Surface energy and mean nearest-neighbour distance of films with (111) faces

This table gives calculated values of the surface energy and mean nearest-neighbour distance for 19 films with (111) faces, obtained with SevenNet-l3i5 in SevenNet 0.13.0.

| crystal | crystal structure | film | surface energy (J/m²) | mean nearest-neighbour distance (Å) |
|---|---|---|---|---|
| Co(111) | fcc | 6.1 Å | 2.1 | 2.48 |
| Ni(111) | fcc | 10.0 Å | 1.9 | 2.48 |
| Ni3Pt(111) | Cu3Au type | 8.3 Å | 1.9 | 2.53 |
| FeNi3(111) | Cu3Au type | 8.1 Å | 1.9 | 2.47 |
| TiCo3(111) | Cu3Au type | 6.1 Å | 1.8 | 2.50 |
| Fe3Pt(111) | Cu3Au type | 8.5 Å | 1.6 | 2.48 |
| Rh(111) | fcc | 8.9 Å | 1.6 | 2.71 |
| Ni3Ge(111) | Cu3Au type | 6.1 Å | 1.5 | 2.48 |
| CoSi2(111) | fluorite | 18.6 Å | 1.3 | 2.31 |
| Cu(111) | fcc | 6.2 Å | 1.3 | 2.54 |
| FePd3(111) | Cu3Au type | 8.8 Å | 1.3 | 2.60 |
| CdPt3(111) | Cu3Au type | 6.9 Å | 1.3 | 2.77 |
| NiCu2(111) | fluorite | 15.9 Å | 1.1 | 2.35 |
| Au3Pt(111) | Cu3Au type | 7.0 Å | 1.0 | 2.83 |
| Ti3Ag(111) | Cu3Au type | 9.3 Å | 1.0 | 2.74 |
| Cu2O(111) | Pn-3m | 4.9 Å | 0.8 | 1.84 |
| Mg2Si(111) | antifluorite | 7.3 Å | 0.5 | 2.71 |
| CaF2(111) | fluorite | 15.7 Å | 0.4 | 2.37 |
| Sr3Ca(111) | Cu3Au type | 10.2 Å | 0.1 | 4.12 |

Sr3Ca(111) has the largest mean nearest-neighbour distance in the table (4.12 Å). The smallest mean nearest-neighbour distance is found for Cu2O(111) (1.84 Å). Here the mean nearest-neighbour distance and the surface energy do not vary together in any recognizable way.